Each row of the table below is one of 20 films with (100) faces that contain sulfur. The columns give the mean nearest-neighbour distance and band gap, which we calculated with PBEsol in VASP 6.6.1.

```
crystal         crystal structure                    film  mean nearest-neighbour distance (Å)  band gap (eV)
Zn2CdSeS2(100)               Imm2                   7.9 Å                                 2.34          1.865
NbVS4(100)                   Cmmm                   4.1 Å                                 2.33          0.000
Cd3TeSeS(100)                Imm2                   6.5 Å                                 2.58          1.241
Pb3TeSeS(100)                I4mm                   6.5 Å                                 2.78          0.436
ZrSiS(100)                 P4/nmm                   5.3 Å                                 2.54          0.000
In2CuPS2(100)               I-4m2                   4.0 Å                                 2.36          0.844
GaCu2BS4(100)                 I-4                   7.6 Å                                 2.01          1.241
Mg3Se2S(100)                I-4m2                   6.2 Å                                 2.46          2.609
K2S3(100)                  Cmc2_1                  14.3 Å                                 2.50          1.342
Cr2SO3(100)                     –   9 Å, S at the surface                                 1.89          0.000
Ag3PS4(100)                Pmn2_1                  11.3 Å                                 2.20          1.758
Li2GePbS4(100)              I-42m                  13.0 Å                                 2.37          2.000
Sn4SO7(100)                     –  11 Å, S at the surface                                 2.10          0.000
NbS2(100)                  rutile                   6.0 Å                                 2.44          0.000
Sn7Se5S2(100)                C2/m                   8.4 Å                                 2.72          0.000
Zn3Se2S(100)               Cmc2_1                  17.6 Å                                 2.35          1.891
KLiZnS2(100)                I-4m2                   3.9 Å                                 2.41          2.634
V5S2O8(100)                     –  11 Å, S at the surface                                 1.90          0.000
Pb5Se3S2(100)              I4/mmm                   8.5 Å                                 2.80          1.022
Bi2SO2(100)                I4/mmm                   3.8 Å                                 2.25          1.645
```

Two crystals with nearly equal mean nearest-neighbour distance were Zn2CdSeS2(100) and NbVS4(100) (2.34 Å and 2.33 Å). Even so, the band gap of Zn2CdSeS2(100) was 1.865 eV and that of NbVS4(100) was 0.000 eV. We looked for a trend between the mean nearest-neighbour distance and the band gap and did not find one in this table.